The minimum direct gaps of crystals that contain nitrogen from calculations

Below, the table shows the minimum direct gaps of 12 crystals that contain nitrogen, as we calculate them with r2SCAN+rVV10 in VASP. For the geometry, we rely on a prior relaxation with LDA. The formula of each crystal fixes its mean atomic mass, so this column is not a result of the calculations.

```
crystal        structure  mean atomic mass (u)  minimum direct gap (eV)
Si2N2O            Cmc2_1                    20                    5.529
AlN          zinc blende                    20                    4.966
Ga3AlN4               Cm                    37                    3.023
Sc7InN8             Cmmm                    34                    0.546
AlN             wurtzite                    20                    4.990
Y3AlGaIn3N8           Cm                    51                    1.661
CuPN2              I-42d                    31                    2.342
Sc7AlN8             Cmmm                    28                    0.345
Si2GeN4               Pm                    26                    4.452
KNO3                Pnma                    20                    3.358
AlN                 Pa-3                    20                    2.932
AlN            NiAs type                    20                    6.149
```

The minimum direct gap and the mean atomic mass mostly move in opposite directions: a larger minimum direct gap usually comes with a lower mean atomic mass. Ga3AlN4 does not follow this trend. Its minimum direct gap is larger than that of Sc7AlN8 (3.023 eV against 0.345 eV), but its mean atomic mass is higher (37 u against 28 u).